We calculated the mean nearest-neighbour distance, band gap and density of 13 crystals of four elements. The method was SCAN+rVV10. The calculations ran in VASP. Note the difference between the columns. The mean atomic mass follows from the formula, not from the calculations.

| crystal | mean nearest-neighbour distance (Å) | band gap (eV) | density (g/cm³) | mean atomic mass (u) |
|---|---|---|---|---|
| Al3CuP2S2 (P-4m2) | 2.312 | 1.4 | 2.9 | 33.8 |
| MgCd2SeS2 (Imm2) | 2.484 | 2.0 | 4.3 | 65.4 |
| Mg2ZnCdTe4 (P3m1) | 2.737 | 1.5 | 4.7 | 92.1 |
| Al2GaInN4 (P3m1) | 1.927 | 1.4 | 5.2 | 36.8 |
| LuScB2O6 (R-3) | 1.536 | 5.1 | 5.3 | 33.8 |
| Cd2HgC3N6 (C2/m) | 1.516 | 1.6 | 5.7 | 45.5 |
| SrMnWO6 (P312) | 1.964 | 2.7 | 5.9 | 46.9 |
| Cd2HgSeS2 (Imm2) | 2.552 | 0.5 | 6.0 | 94.8 |
| MgHg3Se2S2 (R3m) | 2.560 | 0.0 | 6.7 | 106.0 |
| La2AlInO6 (R-3) | 2.027 | 4.9 | 6.9 | 51.6 |
| Bi4Te4SO (P2/m) | 2.878 | 0.3 | 7.9 | 139.4 |
| Zr2Hf2C3N (R-3m) | 2.280 | 0.0 | 9.9 | 73.7 |
| NiAuPdSn (P3m1) | 2.507 | 0.0 | 11.4 | 120.2 |

Crystals with a larger band gap mostly have a lower mean atomic mass. An exception is La2AlInO6. Its band gap of 4.9 eV is larger than the 1.4 eV of Al3CuP2S2. Its mean atomic mass of 51.6 u is higher than the 33.8 u of Al3CuP2S2.

MgCd2SeS2 and Al2GaInN4 also depart from the tendency: MgCd2SeS2 has the larger band gap (2.0 eV against 1.4 eV), yet its mean atomic mass is higher (65.4 u against 36.8 u). Averaged over the 4 crystals that contain oxygen, the band gap is 3.2 eV. Averaged over the others, it is 0.9 eV.